### Maximum gap near the Fermi level, outward shift of the neighbours, maximum shift of a host atom and defect formation energy of point defects in crystals that contain tellurium

Listed are 13 point defects in crystals that contain tellurium. For each, maximum gap near the Fermi level, outward shift of the neighbours, maximum shift of a host atom and defect formation energy were calculated with r2SCAN+rVV10, using the unnamed plane-wave code.

| crystal | crystal structure | defect | max. gap near the Fermi level (eV) | mean outward shift of neighbours (Å) | max. shift of a host atom (Å) | defect formation energy (eV) |
|---|---|---|---|---|---|---|
| WMoTe2Se2 | P3m1 | Mo-on-W antisite (site 1 of 2), cell of 36 atoms | 0.6 | 0.0 | 0.008 | −0.6 |
| Ge4SnTe4Se | R3m | Ge vacancy (site 4 of 4), cell of 29 atoms | 0.8 | 0.1 | 0.185 | 0.3 |
| Ga2In2TeSe3 | R3m | Te-on-Se antisite (site 3 of 3), cell of 32 atoms | 0.4 | 0.1 | 0.073 | 0.4 |
| GeSb4Te7 | P-3m1 | Ge-on-Sb antisite (site 1 of 2), cell of 36 atoms | 0.3 | −0.1 | 0.101 | 0.4 |
| GeBi2Te4 | R3m | Ge-on-Bi antisite (site 2 of 2), cell of 28 atoms | 0.6 | −0.1 | 0.258 | 0.5 |
| GeBiSbTe4 | R3m | Sb vacancy, cell of 27 atoms | 0.3 | 0.0 | 0.283 | 1.3 |
| GeBi4Te7 | P-3m1 | Te-on-Bi antisite (site 1 of 2), cell of 36 atoms | 0.6 | 0.0 | 0.074 | 1.5 |
| SnPbTeS | R3m | Te vacancy, cell of 27 atoms | 0.5 | −0.2 | 0.661 | 2.1 |
| MgPbTeSe | R3m | Te-on-Pb antisite, cell of 28 atoms | 0.6 | 0.0 | 0.441 | 2.2 |
| GeSnTeSe | Pm | Se vacancy (next to 3 Ge), cell of 31 atoms | 0.5 | −0.1 | 0.862 | 2.3 |
| Pb7TeSeS5 | R3m | Pb vacancy (site 4 of 7), cell of 41 atoms | 0.7 | 0.1 | 0.149 | 2.5 |
| GaInTeSe | – | In vacancy, sheet, cell of 35 atoms | 0.5 | −0.8 | 1.523 | 2.6 |
| Zn3Te2Se | I-4m2 | Te vacancy, cell of 29 atoms | 1.8 | −0.2 | 0.872 | 3.3 |

Defect formation energy and maximum shift of a host atom tend to rise together across the table. The Te-on-Bi antisite in GeBi4Te7 and the Ge vacancy in Ge4SnTe4Se do not follow this tendency. The defect formation energy of the Te-on-Bi antisite in GeBi4Te7 is higher (1.5 eV vs. 0.3 eV), yet its maximum shift of a host atom is smaller than that of the Ge vacancy in Ge4SnTe4Se (0.074 Å vs. 0.185 Å). Maximum shift of a host atom: maximum 1.523 Å for the In vacancy in GaInTeSe, minimum 0.008 Å for the Mo-on-W antisite in WMoTe2Se2. All defects are neutral, and defect energies are given relative to the pure elements as the source and sink of atoms.